For 6 crystals that contain aluminium I calculated minimum direct gap and volume per atom with PBEsol. The runs were done in GPAW, and the results are in the table.

| crystal | structure | minimum direct gap (eV) | volume per atom (Å³) |
|---|---|---|---|
| AlInCdTe4 | I-4 | 1.2 | 32.65 |
| AlGa2As3 | P-4m2 | 0.8 | 23.01 |
| AlGaCu2O4 | C2/m | 1.4 | 10.61 |
| ScAl3O6 | Cm | 4.4 | 10.36 |
| TiAl2PbO6 | I-42m | 1.4 | 10.09 |
| AlHO2 | Pmn2_1 | 5.9 | 7.07 |

As volume per atom goes up, minimum direct gap mostly goes down: entries with a larger volume per atom usually show a smaller minimum direct gap. Compare AlInCdTe4 with AlGa2As3: volume per atom 32.65 Å³ against 23.01 Å³, so AlInCdTe4 has the larger volume per atom. Its minimum direct gap, 1.2 eV, is still larger than the 0.8 eV of AlGa2As3.